**A survey of minimum direct gaps in crystals that contain potassium**

The table summarizes TASK results from VASP 6.6.1 for the minimum direct gaps of 6 crystals that contain potassium. Before these calculations, all structures were relaxed with r2SCAN. Only the mean atomic mass is not computed here. It is fixed by the formula of each crystal.

```
crystal             structure  minimum direct gap (eV)  mean atomic mass (u)
K2HgSnTe2S2              Fmm2                     1.16                  89.6
K3AsS4                  I-42m                     3.26                  40.1
K2TaNbO6                   Cm                     3.29                  44.8
KNbO3                    P4mm                     3.33                  36.0
KNbO3                     R3m                     4.10                  36.0
KZnF3        cubic perovskite                     8.63                  32.3
```

At one end of the range sits KZnF3, with a minimum direct gap of 8.63 eV. At the other end is K2HgSnTe2S2, with 1.16 eV. In this set the minimum direct gap and the mean atomic mass pull in opposite directions: where the minimum direct gap is larger, the mean atomic mass is mostly lower. K2TaNbO6 does not fit this tendency: its minimum direct gap is larger than that of K3AsS4 (3.29 eV against 3.26 eV), yet its mean atomic mass is higher (44.8 u against 40.1 u).